### Longitudinal speed of sound and Poisson's ratio of crystals of space group P-3m1

This memo reports longitudinal speed of sound and Poisson's ratio for 15 crystals of space group P-3m1. All values come from MACE-MPA-0 calculations in MACE. Calculations like these leave open whether every listed crystal can be made, and some exist only on paper.

| crystal | longitudinal speed of sound (km/s) | Poisson's ratio |
|---|---|---|
| Zr2HfS6 | 5.4 | 0.2196 |
| Li2SnN2 | 6.1 | 0.2201 |
| Sr2CaSe3 | 4.5 | 0.2306 |
| BaMg2As2 | 4.8 | 0.2432 |
| Ba3Hf2TiO9 | 6.2 | 0.2502 |
| Ba3Zr2TiO9 | 6.7 | 0.2605 |
| AlIn2N3 | 6.8 | 0.2790 |
| Ni4Bi3Sb | 3.8 | 0.2864 |
| Cd6SeS5 | 4.3 | 0.3109 |
| YSc2BiO6 | 6.1 | 0.3191 |
| Fe3Co2Ni | 6.0 | 0.3206 |
| Zr2NbO6 | 7.7 | 0.3440 |
| VCuS2 | 4.7 | 0.3465 |
| MgCdS2 | 5.0 | 0.3653 |
| Ta5Nb | 4.0 | 0.4223 |

Across the table, the longitudinal speed of sound and the Poisson's ratio vary without a clear connection.